Calculated formation energy and mean nearest-neighbour distance for crystals that contain barium

For this table we calculated the formation energy and mean nearest-neighbour distance of 19 crystals that contain barium, using MACE-MPA-0 as implemented in MACE. Keep in mind that the mean atomic mass comes from the chemical formula, not from the calculations.

```
crystal         structure  formation energy (eV/atom)  mean nearest-neighbour distance (Å)  mean atomic mass (u)
BaZnSeO                Pm                      -1.710                               2.2796                 74.42
Ba8Pb2AsP            Amm2                      -0.582                               3.4211                134.91
Ba2NaIO6            Fm-3m                      -1.973                               2.1688                 52.05
Ba3CaTa2O9          P-3m1                      -3.195                               2.2003                 63.86
Ba2CdHgO4          Pmn2_1                      -1.747                               2.3737                 81.46
BaSrH3NO6             P-6                      -1.718                               1.3682                 28.16
BaSrTiO4             I4mm                      -3.129                               2.1799                 48.12
BaCaZrHfO6            I-4                      -3.425                               2.2069                 54.31
Ba4Sb2O            I4/mmm                      -1.536                               3.0419                115.55
BaSrCu6O8            Immm                      -1.237                               2.0432                 45.89
BaSn2PbO6            Imm2                      -1.940                               2.1977                 67.79
Ba3Ta2PbO9          P-3m1                      -2.849                               2.1999                 75.01
Ba2Zr3NbPb2O12       I4mm                      -2.860                               2.1795                 62.38
Ba10Al10InSn         Pmm2                      -0.315                               3.1886                 85.30
Ba3HfTi2O9         P4/mmm                      -3.313                               2.1874                 55.35
Ba2HfTiO6            Amm2                      -3.378                               2.1436                 59.70
BaSrZrHfO6       P4_2/mmc                      -3.442                               2.2656                 59.07
BaNa2SnO4           P-6m2                      -1.779                               2.2115                 45.75
BaNaNbBiO6          F-43m                      -2.214                               2.2382                 55.82
```

Among the crystals in the table, Ba8Pb2AsP has the largest mean nearest-neighbour distance at 3.4211 Å, and BaSrH3NO6 has the smallest at 1.3682 Å. On the whole, mean nearest-neighbour distance and mean atomic mass rise together here: a larger mean nearest-neighbour distance usually comes with a higher mean atomic mass. An example that goes the other way: the mean nearest-neighbour distance of BaNa2SnO4 (2.2115 Å) is larger than that of Ba2HfTiO6 (2.1436 Å), and still BaNa2SnO4 has a lower mean atomic mass, 45.75 u compared with 59.70 u. A further case is BaCaZrHfO6 compared with Ba2Zr3NbPb2O12. Here BaCaZrHfO6 has the larger mean nearest-neighbour distance, 2.2069 Å against 2.1795 Å, and still its mean atomic mass (54.31 u) is lower than that of Ba2Zr3NbPb2O12 (62.38 u).